# Calculated ionisation energy, band gap and electron affinity for films with (11-20) faces

For 10 films with (11-20) faces I calculated the ionisation energy, band gap and electron affinity with vdW-DF-cx, using VASP 6.6.1. The results are in the table below. The crystal structures were relaxed with r2SCAN before these calculations.

```
crystal           crystal structure    film  ionisation energy (eV)  band gap (eV)  electron affinity (eV)
LiNbO3(11-20)                   R3c  10.3 Å                     7.0           3.15                     3.9
SrBi2O6(11-20)                P-31m  11.1 Å                     7.0           0.91                     6.1
Cd2SeS(11-20)                  P3m1   8.4 Å                     6.0           1.66                     4.4
ZnHgTeSe(11-20)                P3m1   8.6 Å                     5.5           1.06                     4.5
InP(11-20)                 wurtzite  10.4 Å                     5.4           1.23                     4.1
Al3Ga2Sb5(11-20)                R3m   8.7 Å                     4.8           0.70                     4.1
LiBC(11-20)                P6_3/mmc   8.2 Å                     4.6           1.23                     3.4
InBiTe2(11-20)                 R-3m   4.5 Å                     4.5           0.58                     4.0
AlBSbN(11-20)                  P3m1   6.8 Å                     4.5           0.35                     4.1
SnPb2Se3(11-20)               P-3m1   8.6 Å                     4.5           0.78                     3.7
```

The largest band gap in the table belongs to LiNbO3(11-20) (3.15 eV), the smallest to AlBSbN(11-20) (0.35 eV). On the whole, band gap rises with ionisation energy in this table, with some exceptions. SrBi2O6(11-20) does not fit the trend. Compared with InP(11-20), its ionisation energy is higher (7.0 eV against 5.4 eV), while its band gap is smaller (0.91 eV against 1.23 eV).